## Crystals that contain zirconium compared by Debye temperatures

Below are the Debye temperatures of 19 crystals that contain zirconium. They come from MACE-MPA-0 calculations in MACE 0.3.16. Unlike the other columns, the mean atomic mass needs no calculation. The formula gives it.

```
crystal,mean atomic mass (u),elastic Debye temperature (K)
ZrTi4N5 (Immm),35,750.98
ZrGeO4 (Cmmm),38,617.00
Zr5VN6 (C2/m),49,610.83
ZrHfTi2N4 (Cm),53,598.03
ZrMoN2 (P-6m2),54,579.31
K2ZrRuO6 (Fm-3m),37,566.36
Zr2HO3 (Pn-3m),39,530.18
Zr2Ta2PC2N (P4/mmm),77,506.52
ZrGeO4 (I-4m2),38,470.86
Zr7Pb2O16 (R-3),52,463.77
ZrCdO3 (cubic perovskite),50,384.09
ZrHf3Si2C2 (Pm),88,370.57
BaZrSeO2 (P4/mmm),68,361.63
ZrPtGe2 (P4/nmm),108,344.16
ZrTiW12 (Cmmm),168,341.05
Y2ZrHfO7 (Cm),51,312.00
ZrCu2Hg (Heusler),105,280.89
Sc3Zr2HfFeTe2 (Pm),90,276.97
Zr3GeSn2 (Cm),97,255.82
```

Crystals with a higher Debye temperature tend to have a lower mean atomic mass. ZrHfTi2N4 and ZrGeO4 (I-4m2) go against this trend. The Debye temperature of ZrHfTi2N4 is higher (598.03 K against 470.86 K). Yet its mean atomic mass is higher: 53 u against 38 u.

The Debye temperature is highest for ZrTi4N5, at 750.98 K, and lowest for Zr3GeSn2, at 255.82 K. Compare ZrPtGe2 and ZrTiW12. Their Debye temperatures, 344.16 K and 341.05 K, are almost equal. Their mean atomic masses, 108 u and 168 u, are clearly different.

Whether every crystal here can be made is not settled by these calculations. Some are hypothetical.